Computed values of mean nearest-neighbour distance, minimum direct gap and effective hole mass for crystals of space group R3m that contain germanium

The following values of mean nearest-neighbour distance, minimum direct gap and effective hole mass were computed for 9 crystals of space group R3m that contain germanium. All calculations were performed with PBEsol in VASP 6.6.1.

\begin{tabular}{lrrr}
\hline
crystal & mean nearest-neighbour distance (Å) & minimum direct gap (eV) & hole mass (mₑ) \\
\hline
CsGeCl3 & 2.688 & 1.2 & 0.145 \\
Si3Ge2 & 2.378 & 0.9 & 0.148 \\
Ba4GeTe4Se & 3.303 & 0.7 & 0.459 \\
GeSnCO & 2.074 & 1.6 & 0.541 \\
Ge2SiN4 & 1.867 & 1.9 & 0.678 \\
HfSiGe4N8 & 1.931 & 1.9 & 0.781 \\
GeSnN2 & 1.949 & 1.4 & 0.861 \\
KGeAsO & 2.100 & 0.7 & 0.944 \\
LuGe3H3O6 & 1.419 & 2.1 & 2.607 \\
\hline
\end{tabular}

Crystals with a larger mean nearest-neighbour distance are generally found to have a smaller minimum direct gap, although the trend is not followed in every case. If CsGeCl3 is compared with KGeAsO, the tendency is seen to be reversed. The mean nearest-neighbour distance of CsGeCl3 (2.688 Å) is larger than that of KGeAsO (2.100 Å), whereas its minimum direct gap (1.2 eV) is larger than that of KGeAsO (0.7 eV). The crystals GeSnCO and KGeAsO have nearly the same mean nearest-neighbour distance (2.074 Å and 2.100 Å), yet their values of minimum direct gap differ clearly: 1.6 eV against 0.7 eV. The mean nearest-neighbour distance ranges from 1.419 Å for LuGe3H3O6 to 3.303 Å for Ba4GeTe4Se.